Using Quantum ESPRESSO 7.5 at the RPBE level, I obtained the degree of spin polarisation near the Fermi level and maximum atomic spin moment for 15 crystals that contain cobalt, as tabulated below. Before these calculations, I relaxed the crystal structures with a different method, PBE.

| crystal | structure | degree of spin polarisation (%) | max. spin moment of an atom (μB) |
|---|---|---|---|
| Co6WMo | P-6m2 | 8.8 | 0.36 |
| AlCo2Ni | P-6m2 | 64.7 | 1.50 |
| Co2NiRu | P-6m2 | 45.1 | 1.59 |
| CoBC | P-6m2 | 88.0 | 1.64 |
| Co2Cu | CdI2 type | 52.4 | 1.73 |
| Co2NiPd | P-6m2 | 70.7 | 1.92 |
| Fe3Co2Ni | P4/mmm | 70.3 | 2.81 |
| MnFe3Co2 | P4/mmm | 26.4 | 2.83 |
| Mn2Co3Ni3 | P-4m2 | 0.4 | 2.90 |
| Fe3Co2Pt | P4/mmm | 55.3 | 2.92 |
| Fe2CoPd | P4/mmm | 55.1 | 2.92 |
| Fe3Co2Pd | P4/mmm | 56.2 | 2.94 |
| Mn2Co3Pt3 | P-4m2 | 18.9 | 3.43 |
| MnFe3CoPd3 | Pmm2 | 66.8 | 3.71 |
| MnCoPd3Pt3 | Pmm2 | 36.9 | 3.94 |

In these data, knowing the maximum atomic spin moment of a crystal says little about its degree of spin polarisation near the Fermi level. The degree of spin polarisation near the Fermi level ranges from 0.4 % for Mn2Co3Ni3 to 88.0 % for CoBC.